The table lists the Debye temperatures of 6 crystals of the CsCl type, calculated with PBE in GPAW. The column with the mean atomic mass follows from the formula alone.

```
crystal  elastic Debye temperature (K)  mean atomic mass (u)
CaHg                             182.3                   120
InPd                             212.3                   111
ScPt                             253.9                   120
LiPd                             286.2                    57
ScCu                             359.6                    54
NbMo                             384.2                    94
```

As a tendency, the Debye temperature is lower for the crystals with a higher mean atomic mass. The tendency fails for ScPt and InPd. Although ScPt has the higher mean atomic mass, 120 u against 111 u, its Debye temperature of 253.9 K is higher than the 212.3 K of InPd.